### Crystals that contain palladium: density, formation energy and volume per atom

We compute the density, formation energy and volume per atom of 21 crystals that contain palladium with PBEsol, using the unnamed code, and collect the results in the table. Unlike the other columns, the mean atomic mass depends only on the formula.

| crystal | structure | density (g/cm³) | formation energy (eV/atom) | volume per atom (Å³) | mean atomic mass (u) |
|---|---|---|---|---|---|
| LuPd4P2 | P4_2/mnm | 10.212 | -0.84 | 15.4 | 95 |
| GaPd2Sb | Pmn2_1 | 9.622 | -0.54 | 17.4 | 101 |
| Ti2NiPdSi4 | Pm | 5.605 | -0.51 | 13.8 | 47 |
| PdPtGe | Pm | 13.806 | -0.50 | 15.0 | 125 |
| Pd3Ge | I4/mcm | 11.183 | -0.48 | 14.5 | 98 |
| Co3Pd2Si10 | R-3m | 5.418 | -0.46 | 13.7 | 45 |
| VPdPt | Fddd | 13.938 | -0.46 | 14.0 | 117 |
| Cu2AuPd6Sn3 | Pmmm | 11.743 | -0.39 | 15.5 | 110 |
| TiPd6Si3Ge3 | P-6m2 | 8.253 | -0.38 | 15.3 | 76 |
| Pd6MoSi6 | P6/mmm | 7.960 | -0.34 | 14.5 | 69 |
| PdSe | P4_2/m | 7.905 | -0.33 | 19.5 | 93 |
| Li4AuPd3Pb4 | C222 | 9.330 | -0.33 | 20.4 | 114 |
| Pd4Te7Se | R3 | 8.371 | -0.32 | 23.1 | 116 |
| AuPd2Te6 | P-31m | 8.916 | -0.28 | 24.3 | 131 |
| Pd4PtRuSi6 | I-42m | 7.895 | -0.22 | 15.6 | 74 |
| In2Au2Pd | P-3m1 | 12.123 | -0.22 | 20.0 | 146 |
| Ni7Cu4PdSn4 | Pmmm | 9.852 | -0.15 | 13.1 | 78 |
| Pd2B | I4/mcm | 10.750 | -0.15 | 11.5 | 75 |
| NiCu2Ag2PdSn2 | Pm | 10.105 | -0.08 | 15.3 | 93 |
| Mn2PdIr | C2/m | 12.637 | -0.02 | 13.4 | 102 |
| Ni3Pd | Cmmm | 10.125 | 0.06 | 11.6 | 71 |

The formation energy reaches its maximum for Ni3Pd (0.06 eV/atom) and its minimum for LuPd4P2 (-0.84 eV/atom). Sorting by the formation energy leaves the volume per atom without any clear pattern. For the 4 crystals that contain nickel, the mean formation energy is -0.17 eV/atom, while the remaining crystals average -0.37 eV/atom.